# Calculated Young's modulus, heat capacity at 300 K and density of crystals of three elements

For 14 crystals of three elements, the Young's modulus, heat capacity at 300 K and density were calculated with PBEsol, using VASP, and the results are collected in the table. The column of mean atomic mass comes from the formula, not from the calculations.

| crystal | structure | Young's modulus (GPa) | isobaric heat capacity at 300 K (J/(K·mol of atoms)) | mean atomic mass (u) | density (g/cm³) |
|---|---|---|---|---|---|
| AuPdSn | I4/mmm | 80 | 25.4 | 141 | 12.632 |
| SrAuSb | P6_3/mmc | 78 | 24.9 | 135 | 8.230 |
| Cd3HgTe4 | P-4m2 | 38 | 24.5 | 131 | 6.342 |
| La4SeS3 | Pm-3m | 108 | 24.3 | 91 | 6.028 |
| YSc3Sb4 | Pm-3m | 95 | 24.2 | 89 | 5.753 |
| ZrTa2C3 | Immm | 528 | 18.8 | 82 | 11.800 |
| MgAlAg2 | Heusler | 94 | 24.6 | 67 | 6.693 |
| Ca2MgPd2 | Immm | 69 | 24.5 | 63 | 4.772 |
| Ca5Se4S | Immm | 88 | 24.1 | 55 | 3.677 |
| AlNiCu2 | P2/m | 133 | 23.7 | 53 | 7.564 |
| TaSi2C3 | I-4m2 | 215 | 16.5 | 46 | 6.519 |
| RuSiO4 | I4_1md | 386 | 16.4 | 32 | 5.888 |
| KMgF3 | cubic perovskite | 118 | 22.1 | 24 | 3.160 |
| CaMg2N2 | P-3m1 | 188 | 20.0 | 23 | 2.976 |

Crystals with a higher heat capacity at 300 K tend to have a lower Young's modulus. The tendency does not hold for AuPdSn compared with Cd3HgTe4. With 25.4 J/(K·mol of atoms) its heat capacity at 300 K is higher than the 24.5 J/(K·mol of atoms) of Cd3HgTe4, while its Young's modulus of 80 GPa is higher than 38 GPa. The highest Young's modulus in this set belongs to ZrTa2C3 (528 GPa) and the lowest to Cd3HgTe4 (38 GPa).